We calculated the net spin moments per atom of 7 crystals that contain iron with rSCAN, using VASP. The table shows the results. Before these calculations, the structures were relaxed with a different method, PBE. The mean atomic mass in the table is not a calculated result but follows directly from the formula.

\begin{tabular}{lrr}
\hline
crystal & mean atomic mass (u) & net moment per atom (μB) \\
\hline
FeSn2 (I4/mcm) & 97.8 & 0.00 \\
ScTaFe3Pt3 (P-4m2) & 122.3 & 0.73 \\
LiFe3Co3Ge4 (R3m) & 58.3 & 0.91 \\
Fe2CoPt3Rh2 (Pmm2) & 120.2 & 1.33 \\
FeCoNi2 (Cmmm) & 58.0 & 1.54 \\
MnFeNi2 (C2/m) & 57.0 & 1.93 \\
MnFe3 (P4/mmm) & 55.6 & 2.71 \\
\hline
\end{tabular}

The net spin moment per atom ranges from 0.00 μB for FeSn2 to 2.71 μB for MnFe3. Crystals with a higher mean atomic mass mostly have a smaller net spin moment per atom. Compared with FeSn2, ScTaFe3Pt3 has a higher mean atomic mass (122.3 u against 97.8 u) but a larger net spin moment per atom (0.73 μB against 0.00 μB), which runs against the trend. Not all of these crystals are known to be makeable, since some exist only on paper, and calculations of this kind do not settle the question.